Listed in the table are the volume per atom and density of states near the Fermi level of 12 crystals with the bcc structure, computed with rev-vdW-DF2 using the CP2K code.

```
crystal  volume per atom (Å³)  DOS within 0.2 eV of the Fermi level (states/eV per atom)
W                        15.9                                                      0.467
Ti                       16.9                                                      2.201
Al                       17.0                                                      0.426
Ag                       17.6                                                      0.282
Au                       17.6                                                      0.288
Li                       20.8                                                      0.469
Hf                       21.9                                                      1.873
Zr                       22.4                                                      1.679
Mg                       23.5                                                      0.384
In                       27.6                                                      0.469
Tl                       30.5                                                      0.492
Na                       36.9                                                      0.443
```

Of all the crystals in the table, Na has the largest volume per atom, at 36.9 Å³, and W the smallest volume per atom, at 15.9 Å³. The density of states near the Fermi level and the volume per atom seem to vary independently in this set of crystals, with no clear pattern linking them.